### Poisson's ratio and bulk modulus for crystals of space group Pm

This table holds 7 crystals of space group Pm. Its columns give the Poisson's ratio and bulk modulus. All values came from PET-OMat-S calculations in UPET 0.3.1.

| crystal | Poisson's ratio | bulk modulus (GPa) |
|---|---|---|
| Si4GeSn2C5 | 0.210 | 139.8 |
| Pd2Pt2Si3Ge | 0.333 | 149.4 |
| CoPd3Si4 | 0.327 | 153.7 |
| MnFe4Co3 | 0.273 | 158.5 |
| Ti2Co3PtSi2 | 0.384 | 158.6 |
| HfTiMo2Si4 | 0.291 | 171.1 |
| Co2Ni4PtIrSi8 | 0.312 | 176.0 |

No clear pattern connected bulk modulus with Poisson's ratio among these crystals. The bulk modulus was highest for Co2Ni4PtIrSi8 (176.0 GPa) and lowest for Si4GeSn2C5 (139.8 GPa).